Here are elastic constants C13 for 17 crystals of space group P3m1. None of these are measured. They were calculated with PBE in the unnamed code. Note on the mass column: it is taken from the formula, not from the calculations.

\begin{tabular}{lrr}
\hline
crystal & C13 (GPa) & mean atomic mass (u) \\
\hline
B2PN & 55.94 & 16.7 \\
Si5SnC6 & 55.33 & 27.6 \\
NbSiC2 & 125.00 & 36.3 \\
Al3GaIn2N6 & 87.72 & 38.7 \\
ScInN2 & 94.15 & 46.9 \\
Al3GaIn2P6 & 35.50 & 47.2 \\
Ga5In3N8 & 80.93 & 50.3 \\
AlGa2As2P & 31.21 & 57.9 \\
Si2Sn & 29.15 & 58.3 \\
Zn3TeS2 & 32.10 & 64.6 \\
Al3GaIn2As6 & 27.77 & 69.2 \\
Ge11Sn & 19.76 & 76.5 \\
Ge2Sn3C & 29.20 & 85.6 \\
Zn2Hg2SeS3 & 36.83 & 88.4 \\
Al3GaIn2Sb6 & 20.03 & 92.6 \\
MgZnCdTe3 & 23.39 & 97.5 \\
MgHgTeSe & 23.61 & 107.9 \\
\hline
\end{tabular}

NbSiC2 has the highest elastic constant C13, at 125.00 GPa. Ge11Sn has the lowest, at 19.76 GPa. As a rule, a higher mean atomic mass comes with a lower elastic constant C13. The rule is not strict. Compare Zn2Hg2SeS3 with Si2Sn. Zn2Hg2SeS3 has the higher mean atomic mass: 88.4 u against 58.3 u. Its elastic constant C13 is higher, though: 36.83 GPa against 29.15 GPa. ScInN2 versus B2PN is likewise an exception. Mean atomic mass: 46.9 u for ScInN2, 16.7 u for B2PN. So ScInN2 has the higher mean atomic mass. Elastic constant C13: 94.15 GPa for ScInN2, 55.94 GPa for B2PN. So its elastic constant C13 is higher. ScInN2 and Al3GaIn2P6 have nearly the same mean atomic mass: 46.9 u and 47.2 u. Their elastic constant C13 differs clearly: 94.15 GPa against 35.50 GPa. The mean elastic constant C13 is 79.69 GPa for the 4 crystals that contain nitrogen, and 37.61 GPa for the others. These results say nothing about whether each crystal can be made. Some of them exist only on paper.